In this section we look at 8 zinc-doped crystals, whose distance to the site's neighbours, substitution energy and density of states near the Fermi level were calculated with PBE in GPAW and are given in the table below.

| crystal | crystal structure | defect | mean distance to neighbours (Å) | substitution energy (eV) | DOS within 0.4 eV of the Fermi level (states/eV per atom) |
|---|---|---|---|---|---|
| Li | hcp | Zn-doped, cell of 36 atoms | 2.941 | -0.425 | 0.44 |
| GaTe | NiAs type | Zn-doped, cell of 36 atoms | 2.925 | 0.114 | 0.30 |
| Fe9Co7 | Pm-3m | Zn-doped, cell of 32 atoms | 2.510 | 0.474 | 0.62 |
| LiGeB4 | Pmmm | Zn-doped, cell of 24 atoms | 2.507 | 1.128 | 0.25 |
| Ga3CoCu | P3m1 | Zn-doped, cell of 30 atoms | 2.659 | 1.151 | 0.31 |
| LiGa2Ru | Heusler | Zn-doped, cell of 32 atoms | 2.737 | 1.154 | 0.41 |
| CoSi2 | fluorite | Zn-doped, cell of 24 atoms | 2.476 | 2.270 | 0.27 |
| CoNi2RuSi8 | P2/m | Zn-doped, cell of 24 atoms | 2.508 | 2.411 | 0.29 |

In the table, Zn-doped CoNi2RuSi8 has the highest substitution energy and Zn-doped Li the lowest, with values of 2.411 eV and -0.425 eV respectively. On the whole, crystals with a larger distance to the site's neighbours tend to have a lower substitution energy, although the trend is not without exceptions.

The tendency does not hold for Zn-doped LiGa2Ru and Zn-doped Fe9Co7. With a larger distance to the site's neighbours (2.737 Å against 2.510 Å), Zn-doped LiGa2Ru still has a higher substitution energy (1.154 eV against 0.474 eV). If we separate out the 4 crystals that contain cobalt, their mean substitution energy comes to 1.577 eV, compared with 0.493 eV for the others.

We treat the defects as neutral, with energies that refer to exchanging atoms with the pure elements.